Density of states near the Fermi level and work function of films that contain cobalt

This section reports calculated density of states near the Fermi level and work function for 8 films that contain cobalt. All values come from r2SCAN calculations carried out in VASP. Prior to these calculations, all structures had been relaxed using PBE.

```
crystal         crystal structure   film  DOS within 0.2 eV of the Fermi level (states/eV per atom)  work function (eV)
V2CoRuSi2(100)             Pmn2_1  3.7 Å                                                      0.948                 4.7
CoNiPt2(110)                 Pmmm  6.5 Å                                                      0.825                 5.0
FeCoNi2(110)                 Pmm2  6.1 Å                                                      0.897                 5.0
In4CoAu(11-20)               R-3m  4.5 Å                                                      0.660                 4.1
CoIrSiGe(100)                P2_1  9.3 Å                                                      0.744                 4.6
Sc2Co(101)                 I4/mcm  4.2 Å                                                      1.069                 3.2
NbAlCo2(110)               P4/mmm  7.9 Å                                                      1.038                 4.5
VCoSi(010)                   Pnma  5.3 Å                                                      1.342                 4.7
```

In this table the work function and the density of states near the Fermi level vary without any obvious connection to one another.